### Formation energy and degree of spin polarisation near the Fermi level of crystals that contain thallium

We calculated the formation energy and degree of spin polarisation near the Fermi level of 10 crystals that contain thallium. The method was PBEsol, and the runs were done in Quantum ESPRESSO 7.5. One column is different. The mean atomic mass comes from the formula, not from the calculations.

```
crystal             mean atomic mass (u)  formation energy (eV/atom)  degree of spin polarisation (%)
Cr3TlB4 (Pmmm)                     50.45                      −0.178                             0.33
Cs2MnTlH6 (Fm-3m)                  53.12                      −0.051                            24.77
TlFeNiS2 (I-4m2)                   76.61                      −0.408                            45.53
Cs2MnTlF6 (Fm-3m)                  63.91                      −2.493                           100.00
TlCo2S2 (I4/mmm)                   77.27                      −0.402                            26.33
Cs2MnTlCl6 (Fm-3m)                 73.78                      −1.489                           100.00
Tl4MoS4 (P-43m)                   115.75                      −0.283                             3.34
Mn2TlS2 (I4/mmm)                   75.68                      −0.471                            36.52
VTlAgF6 (F-43m)                    53.02                      −2.239                           100.00
VTl2CS (P-6m2)                    100.75                       0.293                            63.80
```

Group the crystals. The 3 that contain caesium have a mean degree of spin polarisation near the Fermi level of 74.92 %. The remaining ones have a mean of 39.41 %. Put the degree of spin polarisation near the Fermi level next to the formation energy. Where the degree of spin polarisation near the Fermi level is higher, the formation energy is mostly lower. Compare VTl2CS with TlCo2S2. The degree of spin polarisation near the Fermi level is 63.80 % for VTl2CS and 26.33 % for TlCo2S2. The formation energy is 0.293 eV/atom for VTl2CS and −0.402 eV/atom for TlCo2S2. So here the trend breaks, since the formation energy of VTl2CS is higher.